# Calculated distance to the site's neighbours and change in volume per atom of point defects in crystals that contain germanium

Below are distance to the site's neighbours and change in volume per atom of 11 point defects in crystals that contain germanium, calculated with PBEsol using Quantum ESPRESSO.

```
crystal      crystal structure                      defect  mean distance to neighbours (Å)  change in volume (%)
ZrGeO4                  I4_1/a                      25% Si                             1.67                  -1.4
Ge3N4                    I-43d                    16.7% In                             2.04                   7.1
Si2GeC                   P-4m2   B-doped, cell of 32 atoms                             2.04                   1.0
Ti3GeO8                   P2/m                     6.25% H                             2.07                   0.6
Ti3GeC2               P6_3/mmc  Zr-doped, cell of 48 atoms                             2.25                   1.2
Si2GeSn                    R3m  Ga-doped, cell of 28 atoms                             2.39                  -2.2
Ti3Co3SiGe2              P-62m                      25% As                             2.51                  -0.2
SiGeSn2                    R3m  In-doped, cell of 28 atoms                             2.60                  -0.7
TiNbSi2Ge2                  C2                       25% W                             2.71                  -0.9
Nb3Ge                    Pm-3n                      25% Sb                             2.93                   2.1
Ba4GeBr4                 P-43m                     12.5% S                             2.97                  -0.7
```

Sorting the table by distance to the site's neighbours leaves the change in volume per atom without any clear pattern. Of all entries, Ge3N4 with 16.7% In has the largest change in volume per atom (7.1 %) and Ga-doped Si2GeSn the smallest (-2.2 %). Close in distance to the site's neighbours, at 2.04 Å and 2.07 Å, the crystals Ge3N4 with 16.7% In and Ti3GeO8 with 6.25% H are far apart in change in volume per atom, at 7.1 % and 0.6 %.